The table lists the maximum atomic spin moment, density of states near the Fermi level and band gap of 8 films with (010) faces. We calculate all values with r2SCAN in the unnamed plane-wave code.

\begin{tabular}{lrrrrr}
\hline
crystal & crystal structure & film & max. spin moment of an atom (μB) & DOS within 0.2 eV of the Fermi level (states/eV per atom) & band gap (eV) \\
\hline
Ti3Ni2Mo5(010) & – & 12 Å, Ni at the surface & 0.6 & 1.0 & 0.000 \\
Ti2CrN3(010) & Immm & 8.3 Å & 2.8 & 0.3 & 0.000 \\
Fe6Co5Ni(010) & Cmmm & 17.8 Å & 3.2 & 0.6 & 0.000 \\
Ba3IrSeO5(010) & – & 12 Å, Se at the surface & 1.2 & 0.3 & 0.000 \\
HfVO4(010) & Cmmm & 13.2 Å & 0.9 & 0.2 & 0.000 \\
Ti2VSi2Ge(010) & – & 9 Å, V at the surface & 1.7 & 0.6 & 0.000 \\
TiRuO4(010) & Cmmm & 9.9 Å & 1.2 & 0.3 & 0.000 \\
Nb2Cu3O8(010) & P-1 & 9.6 Å & 0.7 & 0.4 & 0.000 \\
\hline
\end{tabular}

Across the table, the maximum atomic spin moment gives no clear indication of the density of states near the Fermi level. The table spans maximum atomic spin moment values between 0.6 μB, for Ti3Ni2Mo5(010), and 3.2 μB, for Fe6Co5Ni(010).